Using the unnamed code with HSE06, the density and mean nearest-neighbour distance were calculated for 10 crystals of space group P3m1, and the results are gathered in the table. The mean atomic mass is included for reference. It follows from the formula and is not an outcome of the calculations.

| crystal | mean atomic mass (u) | density (g/cm³) | mean nearest-neighbour distance (Å) |
|---|---|---|---|
| GaAlAs2 | 62 | 4.462 | 2.46 |
| AlInSbAs | 85 | 4.873 | 2.56 |
| Mg2ZnCdO4 | 36 | 4.666 | 1.99 |
| GaAlP2 | 40 | 3.217 | 2.37 |
| AlInAsP | 62 | 4.245 | 2.48 |
| TaMo3CN3 | 65 | 8.942 | 1.94 |
| Zn3HgS4 | 66 | 5.101 | 2.37 |
| GaAlSb2 | 85 | 4.848 | 2.66 |
| AlInAs2 | 73 | 4.725 | 2.52 |
| AlBAs2 | 47 | 4.316 | 2.21 |

- The mean nearest-neighbour distance and the mean atomic mass tend to rise together, with a larger mean nearest-neighbour distance generally accompanied by a higher mean atomic mass.
- Not every crystal follows this pattern. Compare GaAlP2 and TaMo3CN3, whose mean nearest-neighbour distance values are 2.37 Å and 1.94 Å, respectively. Although the mean nearest-neighbour distance of GaAlP2 is larger, its mean atomic mass (40 u) is lower than that of TaMo3CN3 (65 u).
- The tendency fails for AlInAsP and Zn3HgS4 too. Here AlInAsP is the one with the larger mean nearest-neighbour distance, 2.48 Å as opposed to 2.37 Å, while its mean atomic mass is lower than that of Zn3HgS4 (62 u and 66 u).